Listed below are the mean nearest-neighbour distance and density of states near the Fermi level of 11 crystals of space group I4/mmm, as calculated using PBEsol and the Quantum ESPRESSO code.

<table>
<tr><th>crystal</th><th>mean nearest-neighbour distance (Å)</th><th>DOS within 0.2 eV of the Fermi level (states/eV per atom)</th></tr>
<tr><td>Cu2PdH2</td><td>1.785</td><td>0.2</td></tr>
<tr><td>YAg2B2C</td><td>1.947</td><td>0.2</td></tr>
<tr><td>Cs2AuF4</td><td>2.388</td><td>0.3</td></tr>
<tr><td>Sr2Ti2Bi2OF2</td><td>2.421</td><td>0.4</td></tr>
<tr><td>CaCo2Ge2</td><td>2.456</td><td>0.4</td></tr>
<tr><td>Nb2W2C3</td><td>2.127</td><td>0.5</td></tr>
<tr><td>Sr2RuS2O2</td><td>2.337</td><td>0.5</td></tr>
<tr><td>CaNi2Si2</td><td>2.436</td><td>0.6</td></tr>
<tr><td>ZrPd2</td><td>2.791</td><td>0.6</td></tr>
<tr><td>YNi2Ge2</td><td>2.480</td><td>0.7</td></tr>
<tr><td>Ni2Cu2Ir</td><td>2.474</td><td>1.4</td></tr>
</table>

There is a tendency for the density of states near the Fermi level to increase along with the mean nearest-neighbour distance: crystals with a larger mean nearest-neighbour distance mostly have a higher density of states near the Fermi level. One departure from the trend involves Cs2AuF4 and Nb2W2C3: Cs2AuF4 has the larger mean nearest-neighbour distance of the two (2.388 Å versus 2.127 Å) but the lower density of states near the Fermi level (0.3 states/eV per atom versus 0.5 states/eV per atom).